Values of formation energy, volume per atom and density for 7 crystals that contain iron are given below. They were calculated with MACE at the MACE-MPA-0 level. The mean atomic mass needs no calculation. It is fixed by the formula.

```
crystal        structure  mean atomic mass (u)  formation energy (eV/atom)  volume per atom (Å³)  density (g/cm³)
Sc2Ga4FeGe2       I4/mmm                    63                       -0.45                  17.5             6.01
Fe4B3               C2/c                    37                       -0.32                   8.5             7.13
FeCoIrSi           F-43m                    84                       -0.31                  12.4            11.22
Fe3Bi3S8            R-3m                    75                       -0.22                  22.1             5.65
Al2Ga2Fe7          P-6m2                    53                       -0.07                  13.0             6.80
FeCo                Pmm2                    57                       -0.01                  11.6             8.22
Fe2Co2Ni2PdPt        R3m                    81                        0.02                  12.7            10.58
```

For Fe3Bi3S8 the volume per atom is 22.1 Å³, the largest value here. For Fe4B3 it is 8.5 Å³, the smallest value. A higher density tends to go with a smaller volume per atom. This is a tendency, not a strict rule. FeCoIrSi and Fe4B3 go against this tendency. FeCoIrSi has the higher density of the two (11.22 g/cm³ against 7.13 g/cm³). Yet its volume per atom is larger: 12.4 Å³ against 8.5 Å³. Density equals mean atomic mass over volume per atom. For FeCoIrSi the volume is larger, but the mean mass is also larger: 84 u compared with 37 u for Fe4B3. The mass wins, so FeCoIrSi is denser.